Using SIESTA 5.4.2 with LDA, we calculated the volume per atom and density of 8 crystals of space group P3m1 that contain phosphorus. The results are tabulated here. Mean atomic mass is derived from composition, not from the calculations.

```
crystal	volume per atom (Å³)	density (g/cm³)	mean atomic mass (u)
Al3SbPN	18.74	3.7	41.28
Al4Sb2AsP	24.91	3.8	57.17
GaBP2	15.47	3.8	35.62
Ga8Sb3As3P2	23.89	5.3	75.61
Ga3Sb2P	25.40	5.3	80.61
Ga4Sb2AsP	24.59	5.3	78.54
SnPbP2	29.50	5.5	96.96
In4Sb2AsP	30.08	5.6	101.09
```

The data show a tendency for mean atomic mass to be higher where density is higher. This does not hold for GaBP2 and Al3SbPN: GaBP2 has the higher density (3.8 g/cm³ against 3.7 g/cm³), but its mean atomic mass is lower (35.62 u against 41.28 u).

The lower density of Al3SbPN compared with GaBP2, despite heavier atoms, follows from the room its atoms occupy: the volume per atom is 18.74 Å³ against 15.47 Å³. Density is mean atomic mass divided by volume per atom. We find the lowest density for Al3SbPN, 3.7 g/cm³, and the highest for In4Sb2AsP, 5.6 g/cm³.